The table lists the density of states at the Fermi level and lattice parameter a of 14 crystals of space group P-3m1, calculated with PBEsol in the unnamed plane-wave code.

| crystal | DOS at the Fermi level (states/eV per atom) | a (Å) |
|---|---|---|
| Ti4In2SiO | 0.798 | 3.2277 |
| YTi2Si2 | 0.764 | 4.0659 |
| V4In2BO | 0.722 | 3.1125 |
| Ti4In2NO | 0.712 | 3.0516 |
| Ti4In2CO | 0.540 | 3.0917 |
| Hf4In2BO | 0.491 | 3.3540 |
| ZnNiGe2 | 0.399 | 3.8267 |
| TlIr2Sn2 | 0.384 | 4.5726 |
| CdCu2SnO4 | 0.362 | 3.4074 |
| YCd2Si2 | 0.351 | 4.3142 |
| TlIr2Pb2 | 0.322 | 4.7015 |
| TlIr2Si2 | 0.275 | 4.4855 |
| TlIr2Ge2 | 0.247 | 4.6064 |
| Cd3SeS2 | 0.107 | 3.8682 |

The lattice parameter a mostly runs against the density of states at the Fermi level: crystals with a higher density of states at the Fermi level generally show a smaller lattice parameter a. An exception can be seen in YTi2Si2 and Hf4In2BO. With a density of states at the Fermi level of 0.764 states/eV per atom against 0.491 states/eV per atom, YTi2Si2 has the higher density of states at the Fermi level, and still its lattice parameter a is larger: 4.0659 Å against 3.3540 Å for Hf4In2BO. Averaged over the 4 crystals that contain titanium, the density of states at the Fermi level comes to 0.704 states/eV per atom, compared with 0.366 states/eV per atom for the rest. Along the series TlIr2Si2 0.275 states/eV per atom, TlIr2Ge2 0.247 states/eV per atom, TlIr2Sn2 0.384 states/eV per atom, TlIr2Pb2 0.322 states/eV per atom, where one element moves down its group, the density of states at the Fermi level does not change in one direction throughout.